Calculations with PET-OMat-S in UPET give the formation energy, density and volume per atom of the 9 crystals that contain cobalt shown in the table. Note on the columns: the mean atomic mass is obtained from the formula, not from the calculations.

```
crystal   structure  formation energy (eV/atom)  density (g/cm³)  volume per atom (Å³)  mean atomic mass (u)
LiCo6P4       P-6m2                       -0.66            6.537                  11.2                    44
Co5CuAg6       P3m1                        0.27            9.560                  14.6                    84
Zr2InCo2     P4/mbm                       -0.37            8.069                  17.1                    83
Co3C           Pnma                        0.10            8.600                   9.1                    47
CoNi2Si6       Immm                       -0.41            4.878                  13.0                    38
CoAs      NiAs type                       -0.26            8.001                  13.9                    67
NbAlCo2     Heusler                       -0.42            7.425                  13.3                    59
Co3Ni          P2/m                       -0.01            9.062                  10.8                    59
Co4SiGe       P-6m2                       -0.22            8.356                  11.1                    56
```

Reading down the density column, the highest value is that of Co5CuAg6, 9.560 g/cm³, and the lowest value is that of CoNi2Si6, 4.878 g/cm³. Crystals with a higher formation energy tend to have a higher density as well. Compare Co3C and Co3Ni: the formation energy is 0.10 eV/atom for Co3C and -0.01 eV/atom for Co3Ni, so Co3C has the higher formation energy. Its density, however, is lower: 8.600 g/cm³ against 9.062 g/cm³.